Volume per atom and density for crystals of four elements: calculated values

For 8 crystals of four elements, we calculated volume per atom and density with PBE as implemented in VASP 6.6.1, and the results are collected below. The formula alone gives the mean atomic mass, so that column does not depend on the calculations.

| crystal | structure | mean atomic mass (u) | volume per atom (Å³) | density (g/cm³) |
|---|---|---|---|---|
| HgMoSbN | P3m1 | 108.08 | 29.4 | 6.105 |
| Re3MoTe4S4 | R3m | 107.77 | 22.1 | 8.079 |
| In4Sb2AsP | R3m | 101.09 | 32.2 | 5.219 |
| Cd4TeSe2S | Amm2 | 95.91 | 30.4 | 5.242 |
| Al2In2As3P | Amm2 | 67.42 | 25.6 | 4.377 |
| Ga2SbAsN2 | I-4m2 | 60.69 | 17.8 | 5.660 |
| BaSrIn2O5 | Cm | 59.40 | 17.0 | 5.806 |
| Ca2ScAuO4 | P4/mmm | 48.26 | 14.2 | 5.662 |

The largest volume per atom in the table belongs to In4Sb2AsP (32.2 Å³), the smallest to Ca2ScAuO4 (14.2 Å³). The volume per atom and the mean atomic mass tend to go up together: where the volume per atom is larger, the mean atomic mass is mostly higher as well. The tendency does not hold for In4Sb2AsP compared with HgMoSbN. Although the volume per atom of In4Sb2AsP is larger, at 32.2 Å³ against 29.4 Å³, its mean atomic mass of 101.09 u is lower than the 108.08 u of HgMoSbN.

With PBE, volumes usually come out a little too large, so densities come out a little too low. These calculations say nothing about whether every crystal here can actually be made. Some are known only on paper.